# Band gaps for a set of crystals that contain sulfur

Using r2SCAN+D3(BJ) in GPAW, we obtained the band gaps of 10 crystals that contain sulfur. The table shows them. Mean atomic masses are taken from the formula alone.

```
crystal,structure,mean atomic mass (u),band gap (eV)
TiS2,Pa-3,37.3,0.0
Re2W2SeS7,Pm,87.0,0.0
NbMo3S8,Pmm2,53.1,0.0
TaMoSe2S2,P-6m2,83.2,0.0
TiNbReWS8,Pmm2,63.9,0.0
Mo4Te6SeS,Pm,105.0,0.4
HfTiS4,C2/c,59.1,0.6
BiSbS4,P-1,76.5,1.1
Sn2SeS3,P-1,68.8,1.4
Sb2S2O,C2/m,64.7,1.5
```

Mean atomic mass and band gap vary without a clear pattern across the table. The mean atomic mass of TiNbReWS8 (63.9 u) is close to that of Sb2S2O (64.7 u). The band gap, however, is 0.0 eV for TiNbReWS8 and 1.5 eV for Sb2S2O.